For 9 point defects in crystals that contain rubidium, the table shows maximum shift of a host atom and defect formation energy. These are results of PBEsol calculations run in VASP 6.6.1.

| crystal | crystal structure | defect | max. shift of a host atom (Å) | defect formation energy (eV) |
|---|---|---|---|---|
| Rb2Hf2O5 | P4/mmm | Hf vacancy, cell of 35 atoms | 0.452 | 14.51 |
| RbAuSe | Cmcm | Au-on-Se antisite, +1.6% biaxial strain in the (100) plane, cell of 24 atoms | 0.409 | 2.86 |
| RbC2N3 | Pbcm | N interstitial, cell of 25 atoms | 0.756 | 2.40 |
| RbZn4As3 | P4/mmm | Zn-on-As antisite (4-fold site), cell of 32 atoms | 0.165 | 1.94 |
| Rb2PtCl6 | Fm-3m | Cl vacancy, cell of 35 atoms | 0.157 | 1.77 |
| RbMnSb | P4/nmm | Rb vacancy, −1.5% biaxial strain in the (001) plane, cell of 23 atoms | 0.143 | 1.19 |
| Rb2S | Pnma | Rb vacancy (3-fold site), cell of 23 atoms | 0.326 | 0.98 |
| Cs2RbI3 | I4/mmm | Rb-on-Cs antisite, cell of 30 atoms | 0.100 | 0.12 |
| Rb2IBr | P4/mmm | Br-on-I antisite, cell of 32 atoms | 0.100 | -0.48 |

As a rule, though with exceptions, a crystal with a higher defect formation energy here also has a larger maximum shift of a host atom. The Cl vacancy in Rb2PtCl6 goes against this. Its defect formation energy is higher than that of the Rb vacancy in Rb2S (1.77 eV against 0.98 eV), yet its maximum shift of a host atom is smaller (0.157 Å against 0.326 Å). Defect energies here are for neutral defects, with atoms exchanged with the pure elements.